For 10 crystals of space group P3m1 that contain selenium, we calculate the lattice parameter a, density of states near the Fermi level and density with LDA, running the calculations in SIESTA, and collect the results in the table below. One column, the mean atomic mass, stands apart: the formula determines it, not the calculations.

| crystal | a (Å) | DOS within 0.2 eV of the Fermi level (states/eV per atom) | density (g/cm³) | mean atomic mass (u) |
|---|---|---|---|---|
| Cd2SnTeSe2 | 4.1295 | 0.134 | 7.08 | 104.85 |
| GaGe2BiSe5 | 3.8796 | 0.315 | 6.51 | 90.98 |
| Pt3Se5S | 3.7027 | 0.234 | 9.83 | 112.46 |
| VSnSe2S2 | 3.5480 | 0.435 | 5.28 | 65.29 |
| NbReSe2S2 | 3.2887 | 0.807 | 7.51 | 83.53 |
| Re2TeSe3 | 3.2800 | 0.814 | 10.25 | 122.82 |
| TaMoSe2S2 | 3.2709 | 0.442 | 7.31 | 83.16 |
| NbWSe2S2 | 3.2698 | 0.464 | 7.36 | 83.13 |
| ReMoSeS3 | 3.1831 | 0.597 | 7.25 | 76.22 |
| ReMoSe2S2 | 3.1637 | 0.461 | 7.83 | 84.04 |

The table shows an opposing tendency: a higher density of states near the Fermi level usually goes with a smaller lattice parameter a. Compare Re2TeSe3 with ReMoSe2S2. The density of states near the Fermi level is higher for Re2TeSe3, 0.814 states/eV per atom against 0.461 states/eV per atom, and still the lattice parameter a of Re2TeSe3 is larger: 3.2800 Å against 3.1637 Å. Between ReMoSe2S2, at 3.1637 Å, and Cd2SnTeSe2, at 4.1295 Å, lie the lattice parameters a of all the other crystals.